**Crystals of space group R-3m that contain sulfur compared by minimum optical phonon frequency, volume per atom, maximum zone-centre phonon frequency without LO shift and density**

This table gives minimum optical phonon frequency, volume per atom, maximum zone-centre phonon frequency without LO shift and density for 8 crystals of space group R-3m that contain sulfur. None of these values are measured. They come from PET-OMat-S calculations carried out in UPET.

```
crystal	min. optical phonon at Γ (cm⁻¹)	volume per atom (Å³)	max. phonon at Γ, no LO shift (cm⁻¹)	density (g/cm³)
NaTiS2	145.84	18.494	356	3.03
NaVS2	134.31	18.282	294	3.13
KAsS2	-48.54	23.521	269	3.14
YTlS2	44.45	26.491	258	5.60
Sn5Se4S	-39.08	27.192	199	5.75
Cd5Se4S	-35.67	23.157	208	6.53
ZnPb3S4	-49.39	24.174	245	7.00
Co3PtSnS2	-48.72	15.034	414	8.75
```

The minimum optical phonon frequency ranges from -49.39 cm⁻¹ for ZnPb3S4 to 145.84 cm⁻¹ for NaTiS2. Crystals with a higher minimum optical phonon frequency mostly have a lower density, though this is a tendency and not a strict rule. Compare Cd5Se4S with KAsS2. Although Cd5Se4S has the higher minimum optical phonon frequency (-35.67 cm⁻¹ versus -48.54 cm⁻¹), its density of 6.53 g/cm³ is higher than the 3.14 g/cm³ of KAsS2.

In the phonon table, negative frequencies are the usual way of writing imaginary ones. An imaginary frequency means the structure is not stable in this form.